Below you will find net spin moment per atom and band gap on the k-point mesh of 8 crystals of space group I-42d. The numbers come from r2SCAN calculations run in VASP. We did not relax the structures in this step. That had already been done with PBE+U. Gaps under 0.1 eV are given as zero. Mean atomic mass is listed for reference only. It comes from the formula, not from the calculations. Whether all of these crystals can be made is not something these calculations reveal, and some of them have only been described on paper.

```json
[
  {"crystal": "NiSb2F12", "net moment per atom (μB)": 0.13, "gap on the k-point mesh (eV)": 2.76, "mean atomic mass (u)": 35},
  {"crystal": "Cs5FeCo2O6", "net moment per atom (μB)": 0.07, "gap on the k-point mesh (eV)": 1.54, "mean atomic mass (u)": 67},
  {"crystal": "Rb5FeCo2O6", "net moment per atom (μB)": 0.07, "gap on the k-point mesh (eV)": 1.38, "mean atomic mass (u)": 50},
  {"crystal": "K5FeCo2O6", "net moment per atom (μB)": 0.07, "gap on the k-point mesh (eV)": 1.29, "mean atomic mass (u)": 33},
  {"crystal": "Cs5Mn2FeO6", "net moment per atom (μB)": 0.36, "gap on the k-point mesh (eV)": 0.82, "mean atomic mass (u)": 66},
  {"crystal": "MnBi2F12", "net moment per atom (μB)": 0.33, "gap on the k-point mesh (eV)": 0.74, "mean atomic mass (u)": 47},
  {"crystal": "K5Mn2FeO6", "net moment per atom (μB)": 0.36, "gap on the k-point mesh (eV)": 0.73, "mean atomic mass (u)": 33},
  {"crystal": "Cs2Mn4O9", "net moment per atom (μB)": 0.80, "gap on the k-point mesh (eV)": 0.57, "mean atomic mass (u)": 42}
]
```

Sorting by net spin moment per atom mostly sorts by band gap on the k-point mesh in reverse: crystals with a larger net spin moment per atom generally show a smaller band gap on the k-point mesh. Compare NiSb2F12 with Rb5FeCo2O6: NiSb2F12 has the larger net spin moment per atom, 0.13 μB against 0.07 μB, and still its band gap on the k-point mesh is larger, 2.76 eV against 1.38 eV. The 4 crystals that contain manganese have a mean net spin moment per atom of 0.46 μB, against 0.09 μB for the rest.